## Table of band gap and effective hole mass for crystals of space group Cm

The table holds calculated band gap and effective hole mass. It covers 12 crystals of space group Cm. The method is PBE, and the program is VASP. Band gaps calculated with PBE are usually smaller than measured ones.

```
crystal     band gap (eV)  hole mass (mₑ)
Al2Ga2P3N            1.01           0.319
Y2ScBN4              1.60           1.788
B4SbAsP2             0.60           0.262
Cd6Te3Se2S           0.30           0.138
Ga3In2P5             0.94           0.169
Si3Ge                0.33           0.260
Na4SiGeS6            2.33           1.586
Mg3Hg3Se5S           0.32           0.145
Pb3TeSeS             0.56           0.246
AlGa4As4P            0.72           0.114
ZnSnBi2O6            1.70           1.143
Al2Ga2As3P           0.87           0.185
```

The band gap ranges from 0.30 eV for Cd6Te3Se2S to 2.33 eV for Na4SiGeS6. Crystals with a larger band gap mostly have a larger effective hole mass as well.

Compare Ga3In2P5 with B4SbAsP2. The band gap of Ga3In2P5, 0.94 eV, is larger than the 0.60 eV of B4SbAsP2. The effective hole mass of Ga3In2P5, 0.169 mₑ, is smaller than the 0.262 mₑ of B4SbAsP2. This goes against the tendency. A further case runs against the tendency. For AlGa4As4P, the band gap is 0.72 eV, and for Si3Ge it is 0.33 eV. The effective hole mass of AlGa4As4P is smaller, at 0.114 mₑ compared to 0.260 mₑ for Si3Ge. The 3 crystals that contain selenium have a mean band gap of 0.39 eV. The others have a mean of 1.12 eV.